**Poisson's ratio and Debye temperature of crystals that contain copper**

The following table brings together 15 crystals that contain copper, with Poisson's ratio and Debye temperature for each, as calculated with PET-OMat-S in the program UPET.

```json
[
  {"crystal": "TiAl2Cu (Imm2)", "Poisson's ratio": 0.290, "elastic Debye temperature (K)": 445.45},
  {"crystal": "AlCu2W (P4/mmm)", "Poisson's ratio": 0.293, "elastic Debye temperature (K)": 392.86},
  {"crystal": "NiCuIr (P3m1)", "Poisson's ratio": 0.303, "elastic Debye temperature (K)": 377.12},
  {"crystal": "CoCuPt (P3m1)", "Poisson's ratio": 0.312, "elastic Debye temperature (K)": 345.11},
  {"crystal": "NbAlNiCu (P4mm)", "Poisson's ratio": 0.314, "elastic Debye temperature (K)": 421.22},
  {"crystal": "V2Co3Cu3 (C2/m)", "Poisson's ratio": 0.315, "elastic Debye temperature (K)": 447.90},
  {"crystal": "LaNi2Cu3 (Cmmm)", "Poisson's ratio": 0.320, "elastic Debye temperature (K)": 323.67},
  {"crystal": "Mn2Cu2AsP (P4mm)", "Poisson's ratio": 0.322, "elastic Debye temperature (K)": 330.89},
  {"crystal": "MgCu2SiS4 (I-42m)", "Poisson's ratio": 0.327, "elastic Debye temperature (K)": 370.91},
  {"crystal": "Cu5AgSn6 (R-3)", "Poisson's ratio": 0.336, "elastic Debye temperature (K)": 215.33},
  {"crystal": "CaCu2GeSe4 (I-42m)", "Poisson's ratio": 0.365, "elastic Debye temperature (K)": 199.27},
  {"crystal": "NiCuSbAs (P3m1)", "Poisson's ratio": 0.368, "elastic Debye temperature (K)": 251.08},
  {"crystal": "Cu3AsSe4 (P-43m)", "Poisson's ratio": 0.380, "elastic Debye temperature (K)": 209.40},
  {"crystal": "CuHgSeS (P3m1)", "Poisson's ratio": 0.395, "elastic Debye temperature (K)": 163.33},
  {"crystal": "MnCuTe2 (P-3m1)", "Poisson's ratio": 0.402, "elastic Debye temperature (K)": 156.20}
]
```

Broadly speaking, a higher Poisson's ratio goes hand in hand with a lower Debye temperature in this table. The comparison between V2Co3Cu3 and AlCu2W breaks the pattern. The Poisson's ratio is 0.315 for V2Co3Cu3 and 0.293 for AlCu2W, but the Debye temperature of V2Co3Cu3, 447.90 K, is higher than the 392.86 K found for AlCu2W. Among the 3 entries that contain selenium, the mean Poisson's ratio is 0.380, while for the others it is 0.325.